Calculated density of states near the Fermi level and defect formation energy: antimony vacancies

10 antimony vacancies, density of states near the Fermi level and defect formation energy. All values calculated with r2SCAN in VASP.

```
crystal     crystal structure                                      defect  DOS within 0.4 eV of the Fermi level (states/eV per atom)  defect formation energy (eV)
Mg3Sb2P4                P-43m  Sb vacancy (site 2 of 2), cell of 35 atoms                                                      0.169                         -0.19
SnSb2Te2S2               R-3m                Sb vacancy, cell of 27 atoms                                                      0.365                         -0.19
Zr4GeSb7                   Pm  Sb vacancy (site 7 of 7), cell of 23 atoms                                                      0.350                          1.09
NiSb2                    Pnnm                Sb vacancy, cell of 23 atoms                                                      0.447                          1.59
Cu2Sb                  P4/nmm                Sb vacancy, cell of 23 atoms                                                      0.304                          1.68
PdSbSe                  P2_13                Sb vacancy, cell of 23 atoms                                                      0.454                          1.87
Hf2GaSb3                P-4m2  Sb vacancy (8-fold site), cell of 23 atoms                                                      0.432                          2.30
Ga2SbAs                   R3m                Sb vacancy, cell of 51 atoms                                                      0.086                          2.74
BaPtSb                  P-6m2                Sb vacancy, cell of 23 atoms                                                      0.509                          3.00
Ga3In2Sb5                 R3m  Sb vacancy (site 1 of 5), cell of 29 atoms                                                      0.151                          3.23
```

Sorting by defect formation energy gives no clear pattern in density of states near the Fermi level.

Defect energies are for neutral defects, with atoms exchanged with the pure elements.